Each row is one of 15 crystals of space group P3m1, with its calculated elastic constant C11, bulk modulus and Young's modulus. The method was PET-OMat-S, and the program was UPET.

\begin{tabular}{lrrr}
\hline
crystal & C11 (GPa) & bulk modulus (GPa) & Young's modulus (GPa) \\
\hline
HfTi2W3N6 & 507.17 & 309.51 & 464 \\
ZrTiTaN3 & 423.38 & 276.23 & 324 \\
RuW3N4 & 324.03 & 265.04 & 189 \\
Zr2Hf2NbVN6 & 390.90 & 244.20 & 320 \\
Ni2AgIr3 & 409.83 & 224.64 & 230 \\
CoNiPt & 376.29 & 207.93 & 252 \\
HfAl2W3C2 & 306.91 & 188.02 & 254 \\
Ti2TaSiC4 & 277.00 & 176.56 & 175 \\
CoNiSn & 236.94 & 147.17 & 85 \\
AlIn5As3N3 & 108.04 & 71.37 & 73 \\
Ga5BAs6 & 121.42 & 65.55 & 101 \\
Zn6TeS5 & 95.91 & 58.97 & 75 \\
Mg4CdS5 & 80.69 & 54.09 & 51 \\
InCuSn & 51.85 & 50.16 & 17 \\
Hg3SeS2 & 73.56 & 45.68 & 44 \\
\hline
\end{tabular}

Sort the rows by elastic constant C11, and the Young's modulus mostly rises along with it. Ni2AgIr3 breaks the tendency. With 409.83 GPa, its elastic constant C11 is higher than the 306.91 GPa of HfAl2W3C2. Its Young's modulus of 230 GPa is lower than the 254 GPa of HfAl2W3C2. The mean Young's modulus is 346 GPa for the 3 crystals that contain hafnium, and 135 GPa for the rest.